**Crystals of space group P-6m2, band gap, minimum optical phonon frequency and mean nearest-neighbour distance**

For 6 crystals of space group P-6m2 I computed the band gap, minimum optical phonon frequency and mean nearest-neighbour distance using rev-vdW-DF2 as implemented in VASP 6.6.1. The values are collected below.

```
crystal   band gap (eV)  min. optical phonon at Γ (cm⁻¹)  mean nearest-neighbour distance (Å)
WMoTe2S2            0.0                               30                                2.583
In2TeSe             0.0                               22                                2.766
WSnS4               0.0                               31                                2.511
AlN                 1.8                             −254                                1.819
GaN                 1.3                              −83                                1.858
GaSe                0.7                               19                                2.469
```

As a rule, a larger band gap goes with a smaller mean nearest-neighbour distance in this table. A negative value in this table of phonon frequencies stands for an imaginary frequency. I take that to mean the structure is not stable in this form.